Crystals that contain oxygen: band gaps

Listed: band gaps of 10 crystals that contain oxygen, computed with optB88-vdW in VASP 6.6.1. Prior to these calculations, all structures had been relaxed with PBE. Mean atomic masses are taken from the formulas, not from the calculations.

| crystal | structure | band gap (eV) | mean atomic mass (u) |
|---|---|---|---|
| Ba2SnPbO6 | P4/mmm | 0.000 | 69.7 |
| NbCoMo2O10 | P4mm | 0.269 | 36.0 |
| Sr2NbSnO6 | P4/mmm | 0.000 | 48.3 |
| Sr3Ru2O7 | I4/mmm | 0.000 | 48.1 |
| NaNbO2 | R-3m | 0.000 | 37.0 |
| Ta2O5 | Pmmn | 2.279 | 63.1 |
| NbO2 | I4_1/amd | 0.000 | 41.6 |
| Nb2O5 | I4/mmm | 1.071 | 38.0 |
| In2O3 | Ia-3 | 0.905 | 55.5 |
| MgZnO2 | P3m1 | 1.804 | 30.4 |

No clear relation between the mean atomic mass and the band gap is seen in this table. The 5 crystals that contain niobium have a mean band gap of 0.268 eV, the others a mean of 0.998 eV.